## Calculated values of maximum shift of a host atom, outward shift of the neighbours and defect formation energy for a set of nickel vacancies

This table collects 8 nickel vacancies. Their maximum shift of a host atom, outward shift of the neighbours and defect formation energy were calculated with UPET at the PET-OMat-S level.

```
crystal      crystal structure                                                                               defect  max. shift of a host atom (Å)  mean outward shift of neighbours (Å)  defect formation energy (eV)
Ni2SbAs                  P-6m2                                                         Ni vacancy, cell of 31 atoms                           0.19                                   0.0                           0.6
MnNiP                    P-62m                                                         Ni vacancy, cell of 26 atoms                           0.10                                  -0.1                           1.0
NiSb2                     Pnnm                                                         Ni vacancy, cell of 23 atoms                           0.09                                  -0.1                           1.5
FeNi4Pd2Pt                Pmm2  Ni vacancy (site 4 of 4), −0.5% biaxial strain in the (010) plane, cell of 31 atoms                           0.08                                   0.0                           1.3
FeCoNi6                 P4/mmm                           Ni vacancy (next to 2 Co, 2 Fe and 8 Ni), cell of 31 atoms                           0.07                                   0.0                           1.7
Fe3CoNi3Pt5               P2/m                           Ni vacancy (next to 1 Co, 4 Fe and 7 Pt), cell of 23 atoms                           0.04                                   0.0                           1.5
Ni                        R-3m                                           Ni vacancy (site 1 of 2), cell of 26 atoms                           0.03                                   0.0                           1.5
TiNiCu                    I4mm                                                         Ni vacancy, cell of 26 atoms                           0.03                                   0.0                           1.9
```

On the whole, defect formation energy and maximum shift of a host atom move in opposite directions here: a higher defect formation energy usually comes with a smaller maximum shift of a host atom. An example that goes the other way: the defect formation energy of the Ni vacancy in FeCoNi6 (1.7 eV) is higher than that of the Ni vacancy in Ni (1.5 eV), and still the Ni vacancy in FeCoNi6 has a larger maximum shift of a host atom, 0.07 Å compared with 0.03 Å. Among the crystals in the table, the Ni vacancy in TiNiCu has the highest defect formation energy at 1.9 eV, and the Ni vacancy in Ni2SbAs has the lowest at 0.6 eV.

These are neutral defects, and the energies assume atoms are exchanged with the pure elements.